The band gap and volume per atom of crystals that contain chlorine

For 7 crystals that contain chlorine, we calculated the band gap and volume per atom with PBE, using GPAW. The results are collected in the table below.

| crystal | band gap (eV) | volume per atom (Å³) |
|---|---|---|
| Cu2BiCl (R3m) | 0.0 | 22.6 |
| Rb2MoCl6 (Fm-3m) | 0.0 | 29.6 |
| CdCu6Cl8 (Fm-3m) | 0.2 | 18.7 |
| Cu2AgTeS3Cl (Cm) | 0.8 | 22.2 |
| CsCdI2Cl (Pmmm) | 1.7 | 39.1 |
| KLaBrCl3 (R3m) | 3.8 | 32.3 |
| CsSrI2Cl (Pm) | 3.9 | 48.4 |

The volume per atom ranges from 18.7 Å³ for CdCu6Cl8 to 48.4 Å³ for CsSrI2Cl. The band gap and the volume per atom largely go together in this set: a larger band gap usually comes with a larger volume per atom. Compare Cu2AgTeS3Cl and Rb2MoCl6. Cu2AgTeS3Cl has the larger band gap, 0.8 eV against 0.0 eV, yet the volume per atom of Cu2AgTeS3Cl, at 22.2 Å³, is smaller than the 29.6 Å³ of Rb2MoCl6. The 3 crystals that contain copper have a mean volume per atom of 21.2 Å³, compared with 37.4 Å³ for the rest. Compared with measurements, band gaps from PBE are usually on the small side.